# Films with (11-20) faces: electron affinity, minimum direct gap and ionisation energy

The table lists electron affinity, minimum direct gap and ionisation energy for 13 films with (11-20) faces. All values were calculated with PBE+D3(BJ) in CP2K. The structures used here come from a prior relaxation with PBEsol.

```
crystal,crystal structure,film,electron affinity (eV),minimum direct gap (eV),ionisation energy (eV)
ZnGaTlO4(11-20),R3m,8.5 Å,5.418,0.64,5.955
Zn3CdO4(11-20),P3m1,6.6 Å,4.778,1.18,5.954
SiC3(11-20),R3m,5.6 Å,4.490,0.50,4.916
GaIn2As3(11-20),P3m1,6.3 Å,4.435,0.76,4.809
Cd2HgSeS2(11-20),P3m1,8.4 Å,4.426,1.28,5.708
Zn3HgS4(11-20),P3m1,9.6 Å,4.072,1.72,5.793
Al2PN(11-20),R3m,6.9 Å,4.008,1.39,5.380
MgZn2O3(11-20),P3m1,8.1 Å,3.974,1.75,5.682
CuCl(11-20),wurtzite,7.5 Å,3.913,1.36,5.278
In2PN(11-20),P3m1,3.8 Å,3.749,1.73,5.358
Mg5Zn3Hg2O10(11-20),–,"8 Å, Hg at the surface",3.218,1.86,4.912
AlBN2(11-20),P3m1,4.3 Å,3.076,1.94,4.919
SiC(11-20),wurtzite,"10.8 Å, H-capped",2.189,2.85,5.038
```

The minimum direct gap is largest for SiC(11-20) (2.85 eV) and smallest for SiC3(11-20) (0.50 eV). The data show an inverse tendency. A larger minimum direct gap generally comes with a smaller electron affinity. The tendency does not hold for every pair. For Zn3HgS4(11-20), the minimum direct gap is larger than for CuCl(11-20) (1.72 eV and 1.36 eV), but the electron affinity is larger (4.072 eV and 3.913 eV).